Calculations with MACE-MPA-0 in MACE 0.3.16 yield the distance to the site's neighbours and change in volume per atom for 11 point defects in crystals that contain lanthanum. These values make up the table.

| crystal | crystal structure | defect | mean distance to neighbours (Å) | change in volume (%) |
|---|---|---|---|---|
| LaGd3O6 | Pm | As-doped, cell of 30 atoms | 3.048 | 6.05 |
| La2PbS4 | I-42d | Al-doped, cell of 28 atoms | 2.967 | 5.61 |
| La3InC | Pm-3m | 25% S | 2.788 | 5.01 |
| La6In2CO | P4/mmm | 16.7% Ba | 2.685 | 4.49 |
| LaGaO3 | R-3c | 4.17% P | 2.216 | 3.92 |
| LaYO3 | P3m1 | 11.1% N | 2.321 | 1.80 |
| LaSO | Cmce | 12.5% Cl | 2.772 | 0.80 |
| NaLaO2 | I4_1/amd | Cd-doped, cell of 32 atoms | 2.370 | -0.04 |
| KLaSiS4 | P2_1/m | 6.25% Cl | 2.267 | -0.23 |
| La2Ti2O7 | Cmc2_1 | 3.57% N | 1.781 | -0.24 |
| LaGaSe2O | Pca2_1 | Zn-doped, cell of 40 atoms | 2.473 | -0.41 |

The change in volume per atom is largest for As-doped LaGd3O6 (6.05 %). It is smallest for Zn-doped LaGaSe2O (-0.41 %). The change in volume per atom and the distance to the site's neighbours mostly rise together in this table. Compare LaGaO3 with 4.17% P with Zn-doped LaGaSe2O. The change in volume per atom is 3.92 % for LaGaO3 with 4.17% P and -0.41 % for Zn-doped LaGaSe2O. The distance to the site's neighbours, however, is 2.216 Å for LaGaO3 with 4.17% P and 2.473 Å for Zn-doped LaGaSe2O, so it is smaller for LaGaO3 with 4.17% P.